Computed values of surface energy and mean nearest-neighbour distance across films that contain copper

For 8 films that contain copper, the surface energy and mean nearest-neighbour distance were calculated with PET-OMAD-S+D3(BJ) using UPET 0.3.1. The results are collected in the following table.

```
crystal         crystal structure    film  surface energy (J/m²)  mean nearest-neighbour distance (Å)
Cu2O(111)                   Pn-3m   9.8 Å                  1.279                                 1.82
CuScO2(11-20)                R-3m   8.0 Å                  1.513                                 1.86
InCuO2(10-10)                R-3m   3.8 Å                  1.425                                 1.90
CuCl(110)             zinc blende   5.6 Å                  0.221                                 2.24
TiCu4S4(001)                I-42m  20.9 Å                  0.701                                 2.25
CuInS2(110)                 I-42d   3.9 Å                  0.676                                 2.28
GaCuTeS(11-20)                R3m   6.0 Å                  0.616                                 2.30
GaCuSe2(110)                I-42d   5.9 Å                  0.649                                 2.34
```

There is a general tendency for the mean nearest-neighbour distance to be smaller in crystals with a higher surface energy. Not every pair follows the trend, however. CuInS2(110) has a higher surface energy than CuCl(110), with 0.676 J/m² compared with 0.221 J/m², but its mean nearest-neighbour distance of 2.28 Å is larger than the 2.24 Å of CuCl(110).